The volume per atom and density of 18 crystals that contain titanium were computed with r2SCAN-L in VASP. The table collects the results. The mean atomic mass is not a calculated result. It follows from the formula.

```
crystal,structure,volume per atom (Å³),density (g/cm³),mean atomic mass (u)
TiO2,rutile,10.5,4.2,26.6
TiSi3O8,Cmmm,8.5,4.2,21.7
Ti6AlSnC2,Fm-3m,14.8,5.1,45.7
TiO,P-62m,10.3,5.1,31.9
Ti2SiGe,Cmmm,15.3,5.3,49.1
Ti3AlCu2,P4/mmm,14.8,5.6,49.6
TiSnO4,I4_1md,11.4,5.6,38.4
Ti2VGe6,C222,15.5,6.9,64.7
Ti3TaC4,Pm-3m,10.4,7.4,46.6
TiMo3N4,P-6m2,10.0,8.1,49.0
TiRh,P4/mmm,14.9,8.4,75.4
TiGaAu,half-Heusler,18.7,9.3,104.9
TiTaN,P4/nmm,12.7,10.6,80.9
TiTa2Mo3,P4/mmm,16.5,11.7,116.3
Hf3TiN4,Pmmm,11.1,11.9,79.9
TiPt,R-3m,16.0,12.6,121.5
TiW3N4,P-6m2,10.1,13.4,81.9
TiAu4,I4/m,17.4,16.0,167.1
```

At 18.7 Å³, the volume per atom of TiGaAu is the largest in the set. The volume per atom of TiSi3O8 is the smallest, at 8.5 Å³. Crystals with a higher mean atomic mass mostly have a larger volume per atom as well. TiW3N4 and Ti6AlSnC2 go against this tendency. The mean atomic mass of TiW3N4 is higher (81.9 u against 45.7 u), yet its volume per atom is smaller (10.1 Å³ against 14.8 Å³). TiMo3N4 and TiO2 are also an exception. TiMo3N4 has the higher mean atomic mass (49.0 u against 26.6 u), yet its volume per atom is smaller (10.0 Å³ against 10.5 Å³). Averaged over the 4 crystals that contain oxygen, the volume per atom is 10.2 Å³. The other crystals average 14.2 Å³.